## A survey of density, volume per atom and band gap in crystals that contain tellurium

The table below lists the density, volume per atom and band gap of 8 crystals that contain tellurium, all calculated with PBEsol+D3 in SIESTA 5.4.2.

| crystal | density (g/cm³) | volume per atom (Å³) | band gap (eV) |
|---|---|---|---|
| GaAuTeSe (I2_12_12_1) | 7.4 | 26.69 | 0.000 |
| P2Te3 (C2/m) | 5.9 | 25.04 | 0.000 |
| K2Te (antifluorite) | 2.6 | 43.19 | 2.316 |
| As2Te3 (C2/m) | 6.4 | 27.49 | 0.000 |
| InTe (I4/mmm) | 7.0 | 28.92 | 0.000 |
| GaAg2BTe2Se2 (C2) | 6.2 | 23.77 | 0.957 |
| Na2Te (antifluorite) | 3.1 | 30.71 | 2.210 |
| GaAg2BTe3Se (P1) | 6.4 | 24.74 | 1.009 |

The density and the band gap broadly run against each other: where the density is higher, the band gap is usually smaller. A counterexample is provided by GaAg2BTe3Se and P2Te3. With a density of 6.4 g/cm³, GaAg2BTe3Se lies above P2Te3 at 5.9 g/cm³, but its band gap, at 1.009 eV, is larger than the 0.000 eV found for P2Te3.

Whether every crystal listed here can be made is not something these calculations can answer, and some are known only on paper.